Listed are 7 crystals of space group P2/m that contain chlorine with their lattice parameter a, effective electron mass and lattice parameter b, as calculated by PBE+D3(BJ) in the unnamed code.

```
crystal,a (Å),electron mass (mₑ),b (Å)
AlCuCl4,5.769,0.47,3.46
Al2PBrCl2,6.674,0.56,3.75
InCuCl4,5.791,0.56,3.72
GaCuCl4,5.758,0.68,3.55
CuSbCl4,5.919,0.78,3.76
Lu2PBrCl2,6.040,0.85,4.37
Sc2PBrCl2,6.054,2.99,4.10
```

A larger lattice parameter b mostly goes with a larger effective electron mass. One departure from this is found for Al2PBrCl2 compared with GaCuCl4. The lattice parameter b is larger for Al2PBrCl2 (3.75 Å against 3.55 Å), but the effective electron mass is smaller (0.56 mₑ against 0.68 mₑ). If the table is divided, the 3 crystals that contain bromine give a mean effective electron mass of 1.47 mₑ, and the others give 0.62 mₑ. The series AlCuCl4 0.47 mₑ, GaCuCl4 0.68 mₑ, InCuCl4 0.56 mₑ, in which one element is exchanged down its group, shows the effective electron mass rising at some steps and falling at others. For Sc2PBrCl2, an effective electron mass of 2.99 mₑ is obtained, the largest in the table. The smallest, 0.47 mₑ, is obtained for AlCuCl4.